Volumes per atom for a set of crystals of space group Imm2

For 17 crystals of space group Imm2 I calculated the volumes per atom with MACE-MPA-0, running the calculations in MACE 0.3.16. The table lists the results. The column with the mean atomic mass comes from the formulas, not from the calculations.

| crystal | mean atomic mass (u) | volume per atom (Å³) |
|---|---|---|
| Hg2PbTe2Se | 157.1 | 38.792 |
| SiPb2 | 147.5 | 33.741 |
| Sn2Pb3Te3Se2 | 140.0 | 32.419 |
| Sn2Pb3Te3S2 | 130.6 | 31.318 |
| PdRh3 | 103.8 | 14.390 |
| In3Sb2P | 103.2 | 32.523 |
| Ta3CN2 | 97.1 | 11.553 |
| ZrHf2C2N | 81.0 | 12.354 |
| Ce2Al2SiGe | 72.5 | 21.815 |
| NbWMoSi6 | 60.1 | 13.874 |
| RbLaCuO3 | 56.0 | 15.985 |
| ScZr3Si4 | 53.9 | 17.597 |
| Nb4CN3 | 53.2 | 11.088 |
| CoNi3Si3Ge | 49.0 | 11.889 |
| SrCaSn2O6 | 46.1 | 13.369 |
| NiSi2P3 | 34.6 | 17.177 |
| SiC | 20.0 | 11.411 |

Of all the crystals here, Hg2PbTe2Se has the largest volume per atom (38.792 Å³) and Nb4CN3 the smallest volume per atom (11.088 Å³). Crystals with a higher mean atomic mass mostly have a larger volume per atom as well.

This does not hold for Ta3CN2 and NiSi2P3: Ta3CN2 has the higher mean atomic mass of the two, 97.1 u against 34.6 u, and still the smaller volume per atom, 11.553 Å³ against 17.177 Å³. PdRh3 and Ce2Al2SiGe also go against the tendency. PdRh3 has the higher mean atomic mass (103.8 u against 72.5 u), yet its volume per atom of 14.390 Å³ is smaller than that of Ce2Al2SiGe, which is 21.815 Å³. I split the table into the 4 crystals that contain lead and the others. The mean volume per atom is 34.068 Å³ for the first group and 15.771 Å³ for the second.